## Elastic constant C44 and elastic constant C13: values for crystals that contain gallium

Listed here are 19 crystals that contain gallium with their elastic constant C44 and elastic constant C13. The values were calculated with MACE-MPA-0, using MACE. The mean atomic mass is not a calculated result but follows directly from the formula.

<table>
<tr><th>crystal</th><th>C44 (GPa)</th><th>mean atomic mass (u)</th><th>C13 (GPa)</th></tr>
<tr><td>Cs2GaAuI6 (P4/mmm)</td><td>7</td><td>129.39</td><td>12</td></tr>
<tr><td>AlGaSe3 (R-3c)</td><td>14</td><td>66.72</td><td>26</td></tr>
<tr><td>GaIn6Sb7 (R3)</td><td>16</td><td>115.07</td><td>24</td></tr>
<tr><td>GaIn2As3 (P3m1)</td><td>20</td><td>87.35</td><td>31</td></tr>
<tr><td>Al2Ga2InSb5 (R3m)</td><td>20</td><td>91.70</td><td>27</td></tr>
<tr><td>Li4GaAu2Pb (R3m)</td><td>20</td><td>87.33</td><td>27</td></tr>
<tr><td>GaTlCu2S4 (I-42m)</td><td>33</td><td>66.18</td><td>51</td></tr>
<tr><td>Al2Ga2Sb3As (P-4m2)</td><td>36</td><td>79.20</td><td>43</td></tr>
<tr><td>Al3Ga4BiAs6 (I-4m2)</td><td>37</td><td>72.74</td><td>52</td></tr>
<tr><td>LaGa5Co (P4/mmm)</td><td>49</td><td>78.07</td><td>40</td></tr>
<tr><td>Mg2Ga3InO8 (R-3m)</td><td>63</td><td>35.76</td><td>88</td></tr>
<tr><td>Al3GaPN3 (P3m1)</td><td>66</td><td>27.96</td><td>92</td></tr>
<tr><td>GaBP2 (P-4m2)</td><td>68</td><td>35.62</td><td>79</td></tr>
<tr><td>GaBO3 (R-3c)</td><td>74</td><td>25.71</td><td>89</td></tr>
<tr><td>Ga4InN5 (R-3m)</td><td>91</td><td>46.37</td><td>95</td></tr>
<tr><td>GaCo4Ni3 (P4/mmm)</td><td>116</td><td>60.19</td><td>149</td></tr>
<tr><td>Ga2Fe3Co3Ni2 (P4mm)</td><td>121</td><td>60.12</td><td>151</td></tr>
<tr><td>Al2Ga3InN6 (P-4m2)</td><td>124</td><td>38.50</td><td>128</td></tr>
<tr><td>LiGaO2 (P4/mmm)</td><td>139</td><td>27.17</td><td>96</td></tr>
</table>

The elastic constant C44 is highest for LiGaO2 and lowest for Cs2GaAuI6, the two values being 139 GPa and 7 GPa. As a rule, though not without exceptions, the crystals whose elastic constant C13 is higher also have the higher elastic constant C44. The tendency does not hold for GaTlCu2S4 and LaGa5Co. With an elastic constant C13 of 51 GPa, GaTlCu2S4 exceeds LaGa5Co (40 GPa), while its elastic constant C44 of 33 GPa is lower than the 49 GPa of LaGa5Co. A mean elastic constant C44 of 95 GPa is found for the 3 crystals that contain cobalt, and one of 52 GPa for the remainder.